**Volume per atom and density of crystals of space group Pm**

This table covers 8 crystals of space group Pm. Listed are volume per atom and density, calculated at the PBEsol level with the unnamed plane-wave code. The mean atomic mass is not a calculated result. It follows from the formula.

| crystal | volume per atom (Å³) | mean atomic mass (u) | density (g/cm³) |
|---|---|---|---|
| CuAg2Ir9 | 14.3 | 167.4 | 19.492 |
| NiCuAgSn | 14.8 | 87.2 | 9.779 |
| Ni4Ru4Si5Ge3 | 13.0 | 62.3 | 7.939 |
| Si4Ge3Pb4C5 | 18.1 | 76.2 | 6.975 |
| HfTi2NiSi4 | 14.8 | 55.7 | 6.260 |
| Zn3CdTe4 | 29.4 | 102.4 | 5.784 |
| Al2Ga4SbP2N3 | 16.4 | 46.5 | 4.718 |
| AlGaAsP | 21.5 | 50.7 | 3.916 |

Of all entries, Zn3CdTe4 shows the largest volume per atom and Ni4Ru4Si5Ge3 the smallest: 29.4 Å³ against 13.0 Å³. The table shows a tendency for density to be lower where volume per atom is larger. An exception: CuAg2Ir9 has a volume per atom of 14.3 Å³ against 13.0 Å³ for Ni4Ru4Si5Ge3, so the larger value, but a density of 19.492 g/cm³ against 7.939 g/cm³, which is higher. Density is mean atomic mass over volume per atom. For CuAg2Ir9 the volume per atom is larger than for Ni4Ru4Si5Ge3, but the mean atomic mass is higher as well, 167.4 u against 62.3 u. That makes CuAg2Ir9 the denser of the two. The 3 entries that contain nickel have an average volume per atom of 14.2 Å³, compared with 19.9 Å³ for all other entries.